Crystals that contain aluminium: mean nearest-neighbour distance, formation energy, minimum direct gap and density

Listed below are 13 crystals that contain aluminium with their mean nearest-neighbour distance, formation energy, minimum direct gap and density, as obtained from PBEsol calculations in VASP.

| crystal | mean nearest-neighbour distance (Å) | formation energy (eV/atom) | minimum direct gap (eV) | density (g/cm³) |
|---|---|---|---|---|
| Al3Ga3Sb2As3P (Cm) | 2.449 | -0.29 | 1.01 | 4.5 |
| Al4GaInAs6 (P3m1) | 2.467 | -0.35 | 0.62 | 4.3 |
| Al5GaAs6 (P31m) | 2.456 | -0.41 | 1.41 | 4.0 |
| Al4Ga3As2P5 (R3m) | 2.379 | -0.47 | 1.26 | 3.5 |
| Al2GaP3 (Cc) | 2.362 | -0.51 | 1.81 | 2.9 |
| AlInCu2S4 (I-4) | 2.302 | -0.67 | 0.80 | 4.3 |
| Al2InN3 (Immm) | 2.047 | -0.72 | 2.49 | 5.9 |
| Mg2AlAgSe4 (I-42m) | 2.469 | -0.90 | 1.74 | 4.1 |
| GaAlN2 (Pna2_1) | 1.904 | -1.07 | 3.01 | 4.7 |
| YScAlN3 (Cmmm) | 2.100 | -1.54 | 0.36 | 4.8 |
| AlGaAu2O4 (R-3m) | 1.992 | -1.61 | 1.71 | 10.0 |
| YSc3AlN5 (Imm2) | 2.182 | -1.77 | 0.69 | 4.7 |
| YAl2Ga5O12 (R3) | 1.928 | -2.42 | 3.25 | 5.7 |

Where the mean nearest-neighbour distance is larger, the density is mostly lower. Against the trend, Al4GaInAs6, although its mean nearest-neighbour distance (2.467 Å) is larger than that of Al2GaP3 (2.362 Å), has a density of 4.3 g/cm³, which is higher than the 2.9 g/cm³ of Al2GaP3.